**Computed defect formation energy, gap between filled and empty levels and maximum atomic spin moment of point defects in crystals that contain oxygen**

For 13 point defects in crystals that contain oxygen we compute the defect formation energy, gap between filled and empty levels and maximum atomic spin moment with PBEsol in SIESTA. The table gives the values.

| crystal | crystal structure | defect | defect formation energy (eV) | gap between filled and empty levels (eV) | max. spin moment of an atom (μB) |
|---|---|---|---|---|---|
| NiCO3 | R-3c | Ni vacancy, cell of 39 atoms | 2.31 | 0.00 | 1.53 |
| ZrHfO4 | P2_1/c | Zr vacancy, cell of 35 atoms | 17.31 | 0.00 | 0.50 |
| LiTaO3 | R-3 | Li vacancy, cell of 39 atoms | 5.76 | 0.00 | 0.07 |
| TiGeO4 | F-43m | Ge vacancy, cell of 23 atoms | 12.28 | 0.00 | 0.88 |
| Zn3CdSn2O8 | Pm | Zn vacancy (site 1 of 3), cell of 27 atoms | 5.18 | 0.00 | 0.00 |
| Zn2GeSnO6 | R3 | Ge vacancy, cell of 39 atoms | 10.58 | 0.00 | 0.38 |
| ZrHfSi2O8 | I-4m2 | Si vacancy (site 1 of 2), cell of 35 atoms | 14.84 | 0.00 | 0.81 |
| ScNbO4 | P2/c | Sc-on-Nb antisite, cell of 24 atoms | 3.24 | 0.00 | 0.34 |
| Li3VCo2O6 | C2/m | Li vacancy (site 1 of 2), cell of 23 atoms | 2.34 | 0.02 | 1.27 |
| GaIn3O6 | R3 | In vacancy (site 2 of 3), cell of 39 atoms | 8.76 | 0.03 | 0.50 |
| YNbO4 | P2/c | Y vacancy, cell of 23 atoms | 14.90 | 0.05 | 0.54 |
| TiO2 | P6_422 | Ti vacancy, cell of 26 atoms | 4.93 | 0.36 | 0.44 |
| Li3CrO4 | Pmn2_1 | Li-on-Cr antisite, cell of 32 atoms | 5.71 | 0.47 | 0.65 |

- The defect formation energy is highest for the Zr vacancy in ZrHfO4, at 17.31 eV, and lowest for the Ni vacancy in NiCO3, at 2.31 eV.
- For these crystals, knowing the defect formation energy tells us little about the gap between filled and empty levels.
- Close values of the defect formation energy (5.76 eV for the Li vacancy in LiTaO3, 5.71 eV for the Li-on-Cr antisite in Li3CrO4) do not bring close values of the gap between filled and empty levels, which are 0.00 eV and 0.47 eV.

The defect energies refer to neutral defects, with atoms exchanged with the pure elements.